Net spin moment per atom and surface energy of films that contain copper

Using PBEsol in Quantum ESPRESSO 7.5, we computed the net spin moment per atom and surface energy of 7 films that contain copper. The table summarizes what came out.

```
crystal        crystal structure    film  net moment per atom (μB)  surface energy (J/m²)
Al2CoCu(110)              P4/mmm   8.0 Å                     0.039                  1.792
CoCu5(001)                  P2/m  12.4 Å                     0.247                  1.731
CrCuS2(11-20)                R3m   6.9 Å                     0.750                  0.733
CoCu2(001)                I4/mmm   5.5 Å                     0.559                  1.881
MnCu2Sn(100)                Ama2   8.5 Å                     0.849                  1.155
CoCuAg2(100)                Ama2   8.6 Å                     0.425                  1.250
NiCu(10-10)                 R-3m   4.3 Å                     0.237                  2.354
```

The highest surface energy in the table belongs to NiCu(10-10), and the lowest surface energy belongs to CrCuS2(11-20). In most rows, a larger net spin moment per atom is paired with a lower surface energy. Treat this as a tendency, not a rule. A counterexample: CoCu2(001) (net spin moment per atom 0.559 μB, surface energy 1.881 J/m²) and CoCu5(001) (net spin moment per atom 0.247 μB, surface energy 1.731 J/m²). The net spin moment per atom of CoCu2(001) is larger, yet its surface energy is higher.